# Computed volume per atom and density of crystals that contain magnesium

Calculations with PBE in the unnamed plane-wave code supply the volume per atom and density of 11 crystals that contain magnesium, and the table collects the results. While the other values are calculated, the mean atomic mass simply follows from the chemical formula of each crystal.

| crystal | volume per atom (Å³) | mean atomic mass (u) | density (g/cm³) |
|---|---|---|---|
| MgTiF4 (P4/mmm) | 10.81 | 24.7 | 3.8 |
| MgH2 (I4_1/amd) | 11.44 | 8.8 | 1.3 |
| MgFe3O (Pm-3m) | 11.74 | 41.6 | 5.9 |
| Mg2Ti3O3 (P1) | 13.30 | 30.0 | 3.8 |
| MgH (P4/mmm) | 14.10 | 12.7 | 1.5 |
| MgSn2N2 (R-3m) | 18.12 | 57.9 | 5.3 |
| Mg5Te2 (P4/mmm) | 26.04 | 53.8 | 3.4 |
| Mg2Hf (antifluorite) | 27.92 | 75.7 | 4.5 |
| MgTl2S2 (P-3m1) | 28.58 | 99.4 | 5.8 |
| CsMg2Br2 (P6/mmm) | 44.13 | 68.3 | 2.6 |
| Mg3Se4 (P6/mmm) | 51.79 | 55.5 | 1.8 |

- If we order the crystals by volume per atom, we see that those with a larger volume per atom mostly also have a higher mean atomic mass, though not in every case.
- Compare Mg3Se4 with Mg2Hf: Mg3Se4 has the larger volume per atom, 51.79 Å³ against 27.92 Å³, while its mean atomic mass of 55.5 u is lower than the 75.7 u of Mg2Hf.
- Of all the crystals in the table, Mg3Se4 has the largest volume per atom, at 51.79 Å³, whereas MgTiF4 has the smallest volume per atom, at 10.81 Å³.